Computed values of mean nearest-neighbour distance, lattice parameter b and density of states near the Fermi level for crystals of space group F222

In the table I have put together the mean nearest-neighbour distance, lattice parameter b and density of states near the Fermi level of 8 crystals of space group F222. I calculated every value myself in VASP 6.6.1 at the PBE level.

```
crystal  mean nearest-neighbour distance (Å)   b (Å)  DOS within 0.2 eV of the Fermi level (states/eV per atom)
HfNbGe4                                 2.69  8.8351                                                       0.32
TiTaGe4                                 2.65  8.7056                                                       0.35
HfNbSi4                                 2.60  8.5139                                                       0.23
HfTaSi4                                 2.59  8.4910                                                       0.23
NbAl4Mo                                 2.70  8.4292                                                       0.83
InSn5                                   3.06  8.3588                                                       0.51
TiNbAl4                                 2.75  8.3441                                                       1.04
NbNiSi4                                 2.60  8.0707                                                       0.70
```

The 3 crystals that contain hafnium have a mean density of states near the Fermi level of 0.26 states/eV per atom, while the others have a mean of 0.69 states/eV per atom. When I compared the density of states near the Fermi level with the lattice parameter b, a higher density of states near the Fermi level was most of the time linked to a smaller lattice parameter b. An example that breaks the pattern is TiTaGe4 compared with HfTaSi4. Its density of states near the Fermi level (0.35 states/eV per atom) is higher than that of HfTaSi4 (0.23 states/eV per atom), and still its lattice parameter b (8.7056 Å) is larger than the 8.4910 Å of HfTaSi4.